**Lattice parameter a and density of crystals of space group P6_3/mcm that contain aluminium from calculation**

Using PBEsol in VASP, we calculated the lattice parameter a and density of 6 crystals of space group P6_3/mcm that contain aluminium, which the table below summarizes. Mean atomic masses are obtained from the formula and are not results of the calculations.

```
crystal    a (Å)  density (g/cm³)  mean atomic mass (u)
Hf3Cr2Al3   7.75             9.14                 90.05
Ti3Nb2Al3   7.78             5.03                 51.29
Hf3V2Al3    7.86             8.76                 89.79
Hf3Ta2Al3   7.96            11.03                122.29
Hf3Nb2Al3   8.02             9.06                100.28
Zr3Nb2Al3   8.12             5.98                 67.55
```

Zr3Nb2Al3 has the largest lattice parameter a in the table, and Hf3Cr2Al3 has the smallest lattice parameter a. No systematic trend connects the mean atomic mass with the lattice parameter a in the table. In the series Ti3Nb2Al3 7.78 Å, Zr3Nb2Al3 8.12 Å, Hf3Nb2Al3 8.02 Å, the lattice parameter a does not change in one direction down the group.